For 6 crystals of space group P4mm, the density, minimum direct gap, effective hole mass and formation energy were calculated with rev-vdW-DF2, using VASP, and are given in the following table.

```
crystal	density (g/cm³)	minimum direct gap (eV)	hole mass (mₑ)	formation energy (eV/atom)
CaSnI2F2	5.0	2.191	1.0	-2.31
Mg2CdGeO4	4.8	1.096	1.3	-1.71
LiSbO2	4.6	1.769	1.0	-1.66
MgGe3O4	4.2	1.544	1.3	-1.51
MgSnS2	3.5	1.183	0.7	-0.80
LiPO2	2.6	1.551	0.9	-1.49
```

A higher density goes, as a rule, with a lower formation energy. The tendency does not hold for MgSnS2 and LiPO2. With a density of 3.5 g/cm³, MgSnS2 exceeds LiPO2 (2.6 g/cm³), but the formation energy of MgSnS2, -0.80 eV/atom, is higher than that of LiPO2, -1.49 eV/atom. The formation energy ranges from -2.31 eV/atom for CaSnI2F2 to -0.80 eV/atom for MgSnS2.